For this comparison I took 8 crystals of space group I-4m2 and calculated their estimated Vickers hardness and volume per atom with SevenNet-0, using SevenNet 0.13.0.

```
crystal    estimated Vickers hardness (GPa)  volume per atom (Å³)
In5Sb3P2                                  2                 32.30
In3Sb2P                                   2                 32.97
In5Sb2P3                                  2                 30.27
GaIn2As2P                                 4                 26.43
In5As2P3                                  4                 27.49
AlIn2As2P                                 4                 26.26
Ga5AsP4                                   4                 21.34
AlGa2PN2                                  7                 14.19
```

Crystals with a larger volume per atom mostly turn out to have a lower estimated Vickers hardness. On average, the volume per atom is 20.65 Å³ for the 3 crystals that contain gallium and 29.86 Å³ for the rest.